This data set lists the minimum direct gap and volume per atom of 18 crystals of space group C2/m, all calculated with PBE in GPAW.

```
crystal    minimum direct gap (eV)  volume per atom (Å³)
Cu7AgO4                        0.4                  14.1
Sc2CoIrO6                      0.5                  10.6
InAu7O4                        0.6                  19.5
Si2Sn                          0.6                  25.0
SiGe                           0.6                  22.1
TlAu3S2                        0.8                  27.2
NaCu7O4                        0.8                  14.2
Sr2NiTeO6                      1.0                  15.3
ZnPtSe2                        1.0                  21.4
AlGaS3                         1.3                  19.6
CdSbS2Br                       1.5                  25.8
SiGe3O8                        1.8                   9.3
MgMoPb2O6                      1.9                  12.9
Ta2O5                          3.3                  18.6
Na5I2Cl3                       3.5                  27.8
Mg3CdF8                        5.2                  12.4
Na3Li2Cl5                      5.3                  20.6
Cs4RbF5                        5.5                  27.6
```

No clear trend connects the minimum direct gap with the volume per atom here. The 8 crystals that contain oxygen have a mean volume per atom of 14.3 Å³, compared with 22.9 Å³ for the rest. Of all entries, Na5I2Cl3 has the largest volume per atom, at 27.8 Å³, while SiGe3O8 has the smallest volume per atom, at 9.3 Å³.